Here we look at 11 sheets that contain iodine. Their energy above the bulk and mean nearest-neighbour distance, given in the table, come from calculations with PET-OMat-S+D3(BJ) carried out in UPET.

| crystal | form | energy above the bulk (J/m²) | mean nearest-neighbour distance (Å) |
|---|---|---|---|
| PbI2 | 2 layers | 0.20 | 3.24 |
| CaPb3I8 | 2 layers | 0.20 | 3.18 |
| BiSbI6 | 2 layers | 0.21 | 3.04 |
| CdI2 | 4 layers | 0.22 | 3.00 |
| ThTe2I2 | 3 layers | 0.30 | 2.99 |
| MgCdI4 | single layer | 0.21 | 2.94 |
| BiSbSe2I2 | single layer | 0.35 | 2.91 |
| HgI2 | 3 layers | 0.24 | 2.84 |
| Sb2IBrO2 | 2 layers | 0.34 | 2.58 |
| NiICl | 3 layers | 0.36 | 2.53 |
| ZrIN | 2 layers | 0.38 | 2.46 |

As a rule, though not without exceptions, a larger mean nearest-neighbour distance goes together with a lower energy above the bulk in this table. CdI2 and MgCdI4 go against this tendency. CdI2 has the larger mean nearest-neighbour distance (3.00 Å against 2.94 Å), yet its energy above the bulk is higher: 0.22 J/m² against 0.21 J/m². The crystals MgCdI4 and BiSbSe2I2 have nearly the same mean nearest-neighbour distance, 2.94 Å and 2.91 Å, yet their energy above the bulk differs clearly: 0.21 J/m² against 0.35 J/m².